Collected below are 9 point defects in crystals that contain silicon and their gap between filled and empty levels and maximum atomic spin moment, each value the result of an HSE03 calculation in the unnamed code. The atoms sit where a prior relaxation with PBEsol placed them.

| crystal | crystal structure | defect | gap between filled and empty levels (eV) | max. spin moment of an atom (μB) |
|---|---|---|---|---|
| TiSiC2 | R3m | In-doped, cell of 28 atoms | 0.0 | 0.1 |
| HfSiC2 | Cm | B-doped, cell of 32 atoms | 0.2 | 0.2 |
| YScSiO5 | C2 | middle pair of F dopants, cell of 32 atoms | 0.5 | 0.4 |
| SiGe3O8 | C2 | Al-doped, cell of 48 atoms | 0.6 | 0.2 |
| SiGeSn2O8 | Cmm2 | Nb-doped, cell of 48 atoms | 1.1 | 0.5 |
| Si3Ge3N8 | Cc | N-on-Si antisite (site 1 of 3), cell of 28 atoms | 1.4 | 0.3 |
| TiSiO4 | P2_1 | 4.17% N | 2.1 | 0.5 |
| Si2SnO6 | C2 | V-doped, cell of 36 atoms | 2.6 | 0.7 |
| MgZnSi2O6 | R3 | 25% V | 2.7 | 0.8 |

MgZnSi2O6 with 25% V tops the list for maximum atomic spin moment with 0.8 μB, while In-doped TiSiC2 comes last with 0.1 μB. By and large, the larger the gap between filled and empty levels, the larger the maximum atomic spin moment. Al-doped SiGe3O8 and YScSiO5 (middle pair of F dopants) go against this tendency. Al-doped SiGe3O8 has the larger gap between filled and empty levels (0.6 eV against 0.5 eV), yet its maximum atomic spin moment is smaller than that of YScSiO5 (middle pair of F dopants): 0.2 μB compared with 0.4 μB.